## Computed mean nearest-neighbour distance, band gap and surface energy across films that contain arsenic

Using the unnamed code with r2SCAN+rVV10, we calculated the mean nearest-neighbour distance, band gap and surface energy of 10 films that contain arsenic. The results are tabulated here.

| crystal | crystal structure | film | mean nearest-neighbour distance (Å) | band gap (eV) | surface energy (J/m²) |
|---|---|---|---|---|---|
| Zn2AsBr(11-20) | R3m | 6.1 Å | 2.38 | 1.9 | 0.399 |
| BaMg2As2(11-20) | P-3m1 | 13.4 Å | 2.77 | 1.7 | 0.864 |
| Mn2As2O7(110) | C2/m | 10.4 Å | 1.76 | 1.5 | 0.648 |
| Ca4As2O(100) | I4/mmm | 4.5 Å | 2.56 | 1.2 | 0.905 |
| ZnInAsTe(11-20) | R3m | 10.7 Å | 2.52 | 1.1 | 0.577 |
| RbPb2AsBr2(11-20) | P-6m2 | 8.6 Å | 3.01 | 1.0 | 0.365 |
| GaNiPdAs(010) | Pmn2_1 | 11.3 Å | 2.40 | 0.0 | 1.607 |
| FeAsSe(010) | P2_1/c | 8.7 Å | 2.28 | 0.0 | 1.395 |
| NiAsO4(100) | I4_1md | 9.3 Å | 1.80 | 0.0 | 0.986 |
| Ca3Ag3SbAs2(10-10) | P-62m | 18.7 Å | 2.81 | 0.0 | 1.137 |

Surface energies range from 0.365 J/m² for RbPb2AsBr2(11-20) to 1.607 J/m² for GaNiPdAs(010). In general, surface energy falls as band gap rises in this set. For BaMg2As2(11-20) and RbPb2AsBr2(11-20), the trend is reversed: 1.7 eV against 1.0 eV in band gap, but 0.864 J/m² against 0.365 J/m² in surface energy, so the surface energy of BaMg2As2(11-20) is higher.